Listed: band gap and density of 9 crystals of space group P6_3mc. All values were calculated with r2SCAN in VASP.

```
crystal  band gap (eV)  density (g/cm³)
GePb3C2            0.0            8.710
AlB3N4             5.6            3.431
BaPtO3             2.3            8.054
SrSnO3             3.0            5.114
H4NF               6.6            1.023
Zn2SeS             2.1            4.753
KHgSb              0.0            5.044
MoN                0.0            9.049
Ga2InP3            1.3            4.361
```

Crystals with a higher density mostly have a smaller band gap. SrSnO3 and Ga2InP3 run against this. SrSnO3 has the higher density (5.114 g/cm³ against 4.361 g/cm³), but its band gap, 3.0 eV, is larger than the 1.3 eV of Ga2InP3.

The tendency is also not followed by BaPtO3 when compared with KHgSb. Although a higher density is recorded for BaPtO3 (8.054 g/cm³, against 5.044 g/cm³ for KHgSb), its band gap of 2.3 eV is larger than that of KHgSb, which is 0.0 eV. Density: maximum for MoN (9.049 g/cm³), minimum for H4NF (1.023 g/cm³). Similar density, different band gap: SrSnO3 has 5.114 g/cm³ and 3.0 eV, KHgSb has 5.044 g/cm³ and 0.0 eV.